# Table of elastic constant C12 and mean nearest-neighbour distance for crystals that contain carbon

The data cover 14 crystals that contain carbon. Their elastic constant C12 and mean nearest-neighbour distance were computed in GPAW at the PBE level.

\begin{tabular}{lrrr}
\hline
crystal & structure & C12 (GPa) & mean nearest-neighbour distance (Å) \\
\hline
SiPbC2 & P6\_3mc & 74.9 & 1.98 \\
SnC & wurtzite & 73.7 & 2.19 \\
CsY2AsC & P4mm & 41.4 & 2.74 \\
ZrSiC2 & P6\_3mc & 90.5 & 1.96 \\
SiSnC2 & P3m1 & 85.7 & 1.99 \\
SiPbC2 & R3m & 70.2 & 1.98 \\
Sc3TlC & Pm-3m & 39.8 & 2.46 \\
TaC & rock salt & 126.3 & 2.24 \\
WSiC2 & P6\_3mc & 136.3 & 1.94 \\
Sn5C3 & P-43m & 61.6 & 2.35 \\
TaNbC2 & P4/mmm & 230.7 & 2.23 \\
Ge5C3 & P-43m & 77.0 & 2.11 \\
Si7C & P-43m & 67.1 & 2.14 \\
CaC2 & I4/mmm & 26.8 & 1.70 \\
\hline
\end{tabular}

These data show no clear dependence of the mean nearest-neighbour distance on the elastic constant C12. TaNbC2 has the highest elastic constant C12, with 230.7 GPa. CaC2 has the lowest, with 26.8 GPa.